Computed minimum direct gap and extinction coefficient at 193 nm for a set of crystals that contain oxygen

The following table holds the minimum direct gap and extinction coefficient at 193 nm of 6 crystals that contain oxygen. The values come from calculations in VASP with mBJ. The crystal structures were relaxed beforehand with r2SCAN. Unlike the other columns, the mean atomic mass comes directly from the formula.

| crystal | structure | mean atomic mass (u) | minimum direct gap (eV) | extinction coefficient at 193 nm |
|---|---|---|---|---|
| Mg4ZnHgO6 | P-3m1 | 38.27 | 2.00 | 0.41 |
| ZrTiPb2O6 | P4/mmm | 64.95 | 2.41 | 1.54 |
| SrBi2O6 | P-31m | 66.84 | 2.63 | 0.66 |
| Mg4ZnCdO6 | P-3m1 | 30.92 | 3.70 | 0.33 |
| Y2TaNbO8 | P2 | 48.30 | 4.53 | 0.84 |
| TaNbIn2O8 | P2 | 52.62 | 4.59 | 0.95 |

The mean atomic mass and the extinction coefficient at 193 nm tend to rise together: where the mean atomic mass is higher, the extinction coefficient at 193 nm is mostly higher as well. The tendency does not hold for SrBi2O6 compared with TaNbIn2O8. Although the mean atomic mass of SrBi2O6 is higher, at 66.84 u against 52.62 u, its extinction coefficient at 193 nm of 0.66 is lower than the 0.95 of TaNbIn2O8. The extinction coefficient at 193 nm ranges from 0.33 for Mg4ZnCdO6 to 1.54 for ZrTiPb2O6.